The table lists the mean nearest-neighbour distance and product of resistivity and mean free path of 9 crystals that contain tantalum, as calculated at the PBEsol level with VASP 6.6.1.

| crystal | structure | mean nearest-neighbour distance (Å) | resistivity × mean free path (×10⁻¹⁶ Ω m²) |
|---|---|---|---|
| TaVMoC2 | R3m | 2.100 | 7.97 |
| TaVCN | Pmm2 | 2.130 | 9.23 |
| Zr2TaC2N | P3m1 | 2.250 | 11.40 |
| HfTaNbSi3 | I4mm | 2.561 | 10.51 |
| Ta2Ge | CdI2 type | 2.628 | 16.99 |
| TaRhRu2 | P4/mmm | 2.714 | 5.80 |
| TaRhIr2 | P4/mmm | 2.736 | 11.70 |
| Ta2Mo | I4/mmm | 2.755 | 6.46 |
| TaAl3Ag2 | P4mm | 2.806 | 12.43 |

The product of resistivity and mean free path and the mean nearest-neighbour distance appear to be unrelated within this set.